For 12 crystals of four elements, the minimum direct gap and effective electron mass were calculated in VASP 6.6.1 with PBE. The results are tabulated here. Structures: relaxed with LDA before these calculations. The mean atomic mass requires no calculation beyond the formula.

```
crystal      structure  minimum direct gap (eV)  electron mass (mₑ)  mean atomic mass (u)
HfSiSnO6            P2                    3.707               0.756                  46.8
La2YScO6        P4/mmm                    1.841               0.909                  50.8
LuSc2BiO6       P4/mmm                    1.413               0.304                  57.0
MgZn3Be2Se6       P31m                    2.301               0.161                  59.4
SiGeSnO6            P2                    3.124               0.487                  35.0
Sr2HfSnO6         I4/m                    4.609               0.397                  56.8
Li2S3N2O3           C2                    1.008               1.184                  18.6
SiSnPbO6            P2                    1.770               0.521                  50.0
LuAl2BiO6       P4/mmm                    3.010               0.332                  53.4
Sr2HfPbO6        Fm-3m                    3.030               0.338                  65.7
Hf2SiGeO8          I-4                    4.771               1.219                  48.8
Sr2TaBiO6         I4/m                    2.588               0.592                  66.1
```

Of all entries, Hf2SiGeO8 shows the largest minimum direct gap (4.771 eV) and Li2S3N2O3 the smallest minimum direct gap (1.008 eV). Across these crystals, the minimum direct gap does not follow the effective electron mass in any clear way. The 4 crystals that contain hafnium have a mean minimum direct gap of 4.029 eV, the others one of 2.132 eV.